# Table of electron affinity and minimum direct gap for films that contain phosphorus

Below are the electron affinity and minimum direct gap of 10 films that contain phosphorus. All values come from calculations with vdW-DF-cx in SIESTA 5.4.2. The crystal structures were relaxed beforehand with PBEsol.

```
crystal         crystal structure    film  electron affinity (eV)  minimum direct gap (eV)
BaLi4P2(110)             I4_1/amd   8.2 Å                    2.62                      0.2
Mg3P2(11-20)                P-3m1   8.3 Å                    3.18                      1.0
Al2AsP(11-20)                 R3m   3.9 Å                    3.57                      2.2
AlGa4P5(11-20)                R3m   7.7 Å                    4.14                      1.6
Mg2Be4P3N(010)                 Cm   5.3 Å                    4.15                      0.7
Ga3AsP2(100)               Cmc2_1   5.8 Å                    4.42                      1.5
Al3As2P(11-20)               P3m1   9.9 Å                    4.53                      1.0
B2PN(11-20)                   R3m   8.7 Å                    4.66                      0.9
BPC2(110)                  P222_1  14.3 Å                    4.70                      0.4
TaPO5(100)                 P4/nmm   9.7 Å                    5.00                      2.7
```

Comparing the electron affinity with the minimum direct gap, no clear pattern appears in these data. No crystal in the table has an electron affinity above that of TaPO5(100), which is 5.00 eV, and none has one below that of BaLi4P2(110), which is 2.62 eV.